# Data set on films that contain zirconium: work function and density of states near the Fermi level

In the table, 16 films that contain zirconium are listed together with their work function and density of states near the Fermi level, obtained from PBE calculations performed in CP2K 2026.2. Prior to these calculations, the structures had been relaxed using PBEsol.

```
crystal           crystal structure                     film  work function (eV)  DOS within 0.2 eV of the Fermi level (states/eV per atom)
ZrHfCN(11-20)                  P3m1                    9.6 Å                 3.4                                                      0.432
ZrTaSi4(110)                   F222                    4.3 Å                 3.9                                                      0.642
ZrHfMo2C4(010)                 C2/m                    4.7 Å                 3.9                                                      0.381
ZrAl3(100)                   I4/mmm                    4.0 Å                 4.1                                                      0.685
ZrC(001)                  rock salt                    7.0 Å                 3.8                                                      0.190
ZrWTe8(110)                    P422                   18.3 Å                 4.0                                                      0.331
BaZrPI(11-20)                   R3m                    6.1 Å                 2.4                                                      0.682
ScZr3Hf4Si8(001)                  –  12 Å, Sc at the surface                 3.1                                                      0.596
ZrSi(110)                      Cmcm                   10.5 Å                 2.7                                                      0.681
ZrTi(10-10)                   P-3m1                   10.5 Å                 3.9                                                      1.483
ZrHfN2(010)                    C2/m                    4.8 Å                 3.4                                                      0.613
ZrCo2Si2(100)                I4/mmm                    7.4 Å                 4.5                                                      1.013
Zr2Hf2CN3(11-20)                R3m                    8.1 Å                 3.1                                                      0.414
ZrPtSi2(010)                 Pmc2_1                    6.9 Å                 3.0                                                      0.696
ZrHf2MoPb2(001)                Immm                   22.7 Å                 4.2                                                      0.558
Zr2GaBi(010)                   Amm2                    7.8 Å                 3.9                                                      1.043
```

The smallest work function was calculated for BaZrPI(11-20), 2.4 eV, whereas ZrCo2Si2(100) reaches the largest work function in the set, 4.5 eV. No tendency linking the density of states near the Fermi level to the work function could be identified from these data.